Log entry: longitudinal speed of sound, electronic permittivity and transverse speed of sound of crystals of space group P1

The numbers in this table are calculated, not measured: longitudinal speed of sound, electronic permittivity and transverse speed of sound for 10 crystals of space group P1, from PBEsol runs in VASP 6.6.1.

```
crystal,longitudinal speed of sound (km/s),electronic relative permittivity,transverse speed of sound (km/s)
Ti3GeN4O2,6.4,5.5,3.1
ZrHf2SnO8,6.3,4.9,3.2
Ti2SiGeN4O2,6.8,4.9,3.6
ZrTiSi2N4O2,7.3,4.8,3.9
TiGe3N4O2,5.9,4.5,3.4
SiGe3N4O2,6.6,3.9,4.0
BPSO3,6.8,3.4,4.4
SiGeSnO6,3.6,3.1,2.1
Si2GeSnO8,3.4,2.7,2.5
SiO2,6.4,2.1,3.2
```

Roughly speaking, longitudinal speed of sound follows transverse speed of sound: a higher transverse speed of sound mostly goes with a higher longitudinal speed of sound. TiGe3N4O2 and Ti3GeN4O2 don't fit this. The transverse speed of sound of TiGe3N4O2 is higher (3.4 km/s vs. 3.1 km/s), but its longitudinal speed of sound of 5.9 km/s is lower than the 6.4 km/s of Ti3GeN4O2. Of all crystals in the table, ZrTiSi2N4O2 has the highest longitudinal speed of sound (7.3 km/s) and Si2GeSnO8 the lowest longitudinal speed of sound (3.4 km/s). Splitting the table: the 3 crystals that contain tin average 4.4 km/s in longitudinal speed of sound, the rest 6.6 km/s.